### On the density of states near the Fermi level and work function of films that contain nickel

The following table contains the density of states near the Fermi level and work function of 6 films that contain nickel. These values were obtained by calculation with LDA, run in SIESTA. The structures used here had previously been relaxed with PBEsol.

```
crystal,crystal structure,film,DOS within 0.2 eV of the Fermi level (states/eV per atom),work function (eV)
NiPt(11-20),R-3m,8.0 Å,1.807,5.005
Fe3Ni2Pt(100),Cmmm,7.2 Å,1.055,4.787
TlNi2Se2(101),I4/mmm,3.7 Å,0.814,4.510
Mg2ZnNiSn2(11-20),R3m,8.7 Å,0.504,3.957
MnNiSb(110),half-Heusler,10.3 Å,0.369,4.455
CoNiSiGe(010),Pmc2_1,11.6 Å,0.366,4.339
```

The table showed a tendency for the density of states near the Fermi level to be higher in crystals where the work function was larger. This tendency did not hold for MnNiSb(110) and Mg2ZnNiSn2(11-20). Although MnNiSb(110) had the larger work function (4.455 eV against 3.957 eV), its density of states near the Fermi level of 0.369 states/eV per atom was lower than the 0.504 states/eV per atom of Mg2ZnNiSn2(11-20). No crystal in the table exceeded NiPt(11-20) in density of states near the Fermi level (1.807 states/eV per atom), and none fell below CoNiSiGe(010) (0.366 states/eV per atom).